The maximum atomic spin moments of 10 crystals that contain zinc in this table come from PBEsol calculations in FLEUR. The structures used here are PBE relaxations. Mean atomic masses come from the formulas, not from the calculations.

```json
[
  {"crystal": "GdZnPb (P6_3/mmc)", "max. spin moment of an atom (μB)": 7.0, "mean atomic mass (u)": 143},
  {"crystal": "NaEuZn2 (P4/mmm)", "max. spin moment of an atom (μB)": 6.8, "mean atomic mass (u)": 76},
  {"crystal": "EuZnAlP2 (P2/m)", "max. spin moment of an atom (μB)": 6.7, "mean atomic mass (u)": 61},
  {"crystal": "EuZnAlP2 (P2_1/m)", "max. spin moment of an atom (μB)": 6.7, "mean atomic mass (u)": 61},
  {"crystal": "SmZn2Pd2 (I4/mmm)", "max. spin moment of an atom (μB)": 5.6, "mean atomic mass (u)": 99},
  {"crystal": "Mn2ZnTe3 (P-3m1)", "max. spin moment of an atom (μB)": 4.2, "mean atomic mass (u)": 93},
  {"crystal": "MnZnPd2 (Pmmm)", "max. spin moment of an atom (μB)": 3.9, "mean atomic mass (u)": 83},
  {"crystal": "ZnCoPdPt (Pmm2)", "max. spin moment of an atom (μB)": 2.0, "mean atomic mass (u)": 106},
  {"crystal": "V3Zn8Pt (P4/mmm)", "max. spin moment of an atom (μB)": 1.2, "mean atomic mass (u)": 73},
  {"crystal": "Zn12WMo (R-3m)", "max. spin moment of an atom (μB)": 0.0, "mean atomic mass (u)": 76}
]
```

Sorting by the mean atomic mass leaves the maximum atomic spin moment without a clear pattern.